### Band gap, mean nearest-neighbour distance and density of crystals that contain magnesium

The table below gives the band gap, mean nearest-neighbour distance and density of 15 crystals that contain magnesium, calculated with LDA in VASP. The column for mean atomic mass follows from each formula alone and is independent of the calculations.

| crystal | structure | band gap (eV) | mean nearest-neighbour distance (Å) | mean atomic mass (u) | density (g/cm³) |
|---|---|---|---|---|---|
| Mg3TeC | Pm-3m | 0.695 | 2.39 | 42.51 | 4.1 |
| MgGe2SnO7 | C2 | 2.670 | 1.82 | 36.39 | 5.0 |
| Mg3ZnTe4 | P-4m2 | 1.877 | 2.71 | 81.09 | 4.3 |
| LuMg | CsCl type | 0.000 | 3.14 | 99.64 | 7.0 |
| CaMg2Te3 | P-3m1 | 0.997 | 2.96 | 78.58 | 4.9 |
| Mg2SiSnAs4 | I-4 | 1.078 | 2.44 | 61.89 | 4.1 |
| MgHfAs2 | R-3m | 0.000 | 2.69 | 88.16 | 7.5 |
| Mg3Cu3P4 | P-43m | 0.000 | 2.38 | 38.74 | 3.8 |
| MgBe2As2 | P-3m1 | 0.275 | 2.36 | 38.43 | 4.2 |
| Mg2ZnO3 | P6_3mc | 2.131 | 1.95 | 27.00 | 3.9 |
| LiMgAuSn | F-43m | 0.000 | 2.83 | 86.73 | 8.2 |
| MgInGe | half-Heusler | 0.000 | 2.83 | 70.58 | 5.1 |
| MgCdTe2 | P3m1 | 1.288 | 2.77 | 97.98 | 5.0 |
| MgCd5As4 | P-42m | 0.000 | 2.69 | 88.60 | 6.1 |
| MgZnSn2O6 | R3 | 2.068 | 2.02 | 42.31 | 6.3 |

There is a general tendency for the mean atomic mass to be higher where the mean nearest-neighbour distance is larger, although the pattern is not strict. One departure from the trend involves CaMg2Te3 and MgCd5As4. The mean nearest-neighbour distance is 2.96 Å for CaMg2Te3 and 2.69 Å for MgCd5As4, whereas the mean atomic mass is 78.58 u and 88.60 u respectively, so the mean atomic mass of CaMg2Te3 is lower despite its larger mean nearest-neighbour distance. MgInGe and MgHfAs2 also run against the tendency, in that the larger mean nearest-neighbour distance belongs to MgInGe (2.83 Å, against 2.69 Å for MgHfAs2), while the mean atomic mass of MgInGe, 70.58 u, is lower than the 88.16 u found for MgHfAs2. In terms of mean nearest-neighbour distance, LuMg (3.14 Å) and MgGe2SnO7 (1.82 Å) mark the two ends of the range.